Calculated surface energy and mean nearest-neighbour distance of films that contain yttrium

The table below lists the surface energy and mean nearest-neighbour distance of 8 films that contain yttrium, all calculated with PBE in Quantum ESPRESSO 7.5.

| crystal | crystal structure | film | surface energy (J/m²) | mean nearest-neighbour distance (Å) |
|---|---|---|---|---|
| Y2Cl3(010) | C2/m | 3.8 Å | 0.51 | 2.6221 |
| Y2ClF(11-20) | R3m | 7.4 Å | 0.55 | 2.4434 |
| YScInN3(110) | I4mm | 4.7 Å | 0.83 | 2.2247 |
| Y2Sc2InN5(110) | I4/mmm | 7.1 Å | 0.89 | 2.2594 |
| YCd2(11-20) | P6/mmm | 7.4 Å | 1.00 | 3.0442 |
| YAl3N4(100) | C2/m | 19.8 Å | 1.90 | 1.9971 |
| LaY3P4(100) | I4/mmm | 14.4 Å | 0.65 | 2.8280 |
| YNbO4(010) | Imm2 | 13.2 Å | 0.70 | 1.9443 |

Of all the crystals in the table, YAl3N4(100) shows the highest surface energy (1.90 J/m²) and Y2Cl3(010) the lowest (0.51 J/m²). The mean nearest-neighbour distance and the surface energy show no clear relation to each other in this table. Averaged over the 3 entries that contain nitrogen, the surface energy is 1.21 J/m², compared with 0.68 J/m² for the rest.